**Maximum atomic spin moment and gap between filled and empty levels across point defects in crystals that contain chlorine**

Take 8 point defects in crystals that contain chlorine. Their maximum atomic spin moment and gap between filled and empty levels, as listed below, were obtained from HSE06 calculations in VASP 6.6.1. All structures had already been relaxed with r2SCAN. The values here were calculated on those structures.

\begin{tabular}{lrrrr}
\hline
crystal & crystal structure & defect & max. spin moment of an atom (μB) & gap between filled and empty levels (eV) \\
\hline
Na3ClO & Pm-3m & Te-doped, cell of 40 atoms & 0.278 & 0.5 \\
ThCs2Cl6 & P-3m1 & Cl interstitial, cell of 28 atoms & 0.414 & 0.7 \\
Ba2BiSbCl2O4 & Amm2 & Cl vacancy (4-fold site), cell of 29 atoms & 0.057 & 0.8 \\
YClO & P4/nmm & Cl vacancy, cell of 23 atoms & 0.063 & 0.9 \\
CaCl2 & fluorite & Te-doped, cell of 48 atoms & 0.435 & 1.0 \\
CoH4Cl2O2 & C2/m & 12.5\% Te & 2.703 & 1.3 \\
Li3ClO & Pm-3m & N-doped, cell of 40 atoms & 0.552 & 2.0 \\
MnH4Cl2O2 & C2/m & Br-doped, cell of 36 atoms & 4.594 & 5.0 \\
\hline
\end{tabular}

Br-doped MnH4Cl2O2 has the largest gap between filled and empty levels here, 5.0 eV. Te-doped Na3ClO has the smallest, 0.5 eV. Now compare the maximum atomic spin moment with the gap between filled and empty levels. Crystals whose maximum atomic spin moment is larger mostly have a larger gap between filled and empty levels too. This is a tendency, not a strict rule. Compare Te-doped Na3ClO with the Cl vacancy in Ba2BiSbCl2O4. The maximum atomic spin moment is 0.278 μB for Te-doped Na3ClO and 0.057 μB for the Cl vacancy in Ba2BiSbCl2O4. The gap between filled and empty levels is 0.5 eV for Te-doped Na3ClO and 0.8 eV for the Cl vacancy in Ba2BiSbCl2O4. So here the trend breaks, since the gap between filled and empty levels of Te-doped Na3ClO is smaller.